The table lists the elastic constant C11 and elastic constant C12 of 12 crystals of space group P4mm that contain palladium, calculated with MACE-MPA-0 in MACE 0.3.16.

| crystal | C11 (GPa) | C12 (GPa) |
|---|---|---|
| Co2Ni2PdPt3 | 362 | 114.7 |
| FeNi9PdPt | 282 | 165.5 |
| Ni2PdSi3 | 176 | 144.5 |
| ZnCo3Au3Pd | 230 | 98.4 |
| FeCo3Ni3Pd | 262 | 143.7 |
| ZrTaZnPd | 137 | 161.3 |
| Zn2Ni3Pd3N2 | 276 | 118.0 |
| ZnCo3PdPt3 | 363 | 103.3 |
| ZnPdRuPb | 145 | 97.8 |
| Fe3PdPt | 289 | 86.3 |
| Fe7Co3NiPd3 | 245 | 99.5 |
| Mn2Ni3Pd3N2 | 269 | 107.7 |

Sorting the crystals by elastic constant C12 leaves the elastic constant C11 without any clear order, so the two appear unrelated in this set. The 4 crystals that contain platinum have a mean elastic constant C11 of 324 GPa. For the others, the mean is 218 GPa.